Table of density and mean nearest-neighbour distance for crystals of three elements

Calculations with PET-OMAD-S, performed in UPET 0.3.1, provide the density and mean nearest-neighbour distance of the 15 crystals of three elements shown below. As a quantity determined by the formula, the mean atomic mass is not among the calculated results.

| crystal | structure | density (g/cm³) | mean atomic mass (u) | mean nearest-neighbour distance (Å) |
|---|---|---|---|---|
| NaHS | Pmc2_1 | 1.4 | 18.7 | 1.84 |
| Al6AsP5 | Pm | 2.6 | 32.6 | 2.37 |
| YAl5N6 | P-3m1 | 4.6 | 25.7 | 2.08 |
| MgZn2O3 | Imm2 | 4.7 | 33.8 | 1.97 |
| SiGeSn | Pmm2 | 4.8 | 73.1 | 2.51 |
| Y5AlN6 | P31m | 4.9 | 46.3 | 2.13 |
| SiSnC2 | P6_3mc | 5.4 | 42.7 | 1.95 |
| TiSnN2 | Ima2 | 5.5 | 48.6 | 2.00 |
| Cd4TeSe3 | Cm | 5.7 | 101.8 | 2.66 |
| MgAgAs | half-Heusler | 5.8 | 69.0 | 2.68 |
| ScAlIn2 | P4/mmm | 6.2 | 75.4 | 3.06 |
| Ge5Te4Se | I4/mmm | 6.4 | 95.3 | 2.88 |
| Cd2HgTe3 | C222 | 6.5 | 134.7 | 2.81 |
| Ru2SiGe | Heusler | 9.8 | 75.7 | 2.56 |
| Cu4AuSn | C2 | 11.3 | 95.0 | 2.62 |

There is a general tendency for the mean nearest-neighbour distance to be larger when the mean atomic mass is higher. The tendency does not hold for Cd4TeSe3 and ScAlIn2: Cd4TeSe3 has the higher mean atomic mass of the two, 101.8 u against 75.4 u, but its mean nearest-neighbour distance, 2.66 Å, is smaller than that of ScAlIn2, 3.06 Å. Among these crystals, ScAlIn2 shows the largest mean nearest-neighbour distance (3.06 Å), while NaHS shows the smallest (1.84 Å).